### Crystals of space group F-43m: net spin moments per atom

Below you will find 10 crystals of space group F-43m. Their net spin moments per atom were computed with LDA in SIESTA. We did not relax the structures with the same method. They had already been relaxed with PBEsol. We list the mean atomic mass for reference. It is obtained from the formula alone.

| crystal | net moment per atom (μB) | mean atomic mass (u) |
|---|---|---|
| AlCoCuIr | 0.23 | 85.4 |
| TaVCo4 | 0.00 | 77.9 |
| TiNbCo4 | 0.00 | 62.8 |
| GaMo4S8 | 0.01 | 54.6 |
| TiNi4PbO8 | 0.53 | 44.1 |
| V4GaS8 | 0.00 | 40.8 |
| TiNi4SnO8 | 0.57 | 37.8 |
| TiNi4GeO8 | 0.57 | 34.5 |
| Co5O8 | 0.38 | 32.5 |
| TiNi4SiO8 | 0.57 | 31.3 |

- Taking only the 5 crystals that contain oxygen, the mean net spin moment per atom comes to 0.52 μB. The rest of the table gives 0.05 μB.
- Crystals with a larger net spin moment per atom tend to have a lower mean atomic mass, though not in every case.
- The tendency does not hold for AlCoCuIr and V4GaS8. The net spin moment per atom of AlCoCuIr is 0.23 μB and that of V4GaS8 is 0.00 μB, but the mean atomic mass of AlCoCuIr (85.4 u) is higher than that of V4GaS8 (40.8 u).